The table below lists the change in volume per atom and distance to the site's neighbours of 11 point defects in crystals that contain indium, calculated with PET-OMAD-S in UPET.

```
crystal     crystal structure                                                               defect  change in volume (%)  mean distance to neighbours (Å)
In2Se3                   P6_1                                           Br-doped, cell of 30 atoms                  0.56                            2.939
AlGaInN3                 P3m1                                                               25% Ge                  0.53                            1.954
InAlSb2                   R3m                                           Si-doped, cell of 28 atoms                 -1.83                            2.510
Ga3InSb4                 Amm2                                                             12.5% Sn                 -0.04                            2.673
In2O3                    R-3c                                            W-doped, cell of 30 atoms                  1.71                            1.978
InTlP2                     Cm  Cd-doped, −2% biaxial strain in the (11-20) plane, cell of 36 atoms                 -0.14                            2.541
AlGa2InSb4               Pmm2                                                             12.5% Ge                 -2.54                            2.538
Zn3GaInO6                 R3m                                                              5.56% F                  1.32                            2.292
ScAl2InN4                R-3m                                                             12.5% Si                 -0.65                            2.002
Ga2InSb3                 P3m1                                           Zn-doped, cell of 24 atoms                 -2.14                            2.596
In2SbP                    R3m                                                              14.3% S                  0.83                            2.710
```

The distance to the site's neighbours ranges from 1.954 Å for AlGaInN3 with 25% Ge to 2.939 Å for Br-doped In2Se3. If you sort the crystals by distance to the site's neighbours, the change in volume per atom column shows no clear pattern. Cd-doped InTlP2 and AlGa2InSb4 with 12.5% Ge have nearly the same distance to the site's neighbours (2.541 Å and 2.538 Å), but their change in volume per atom differs clearly: -0.14 % against -2.54 %.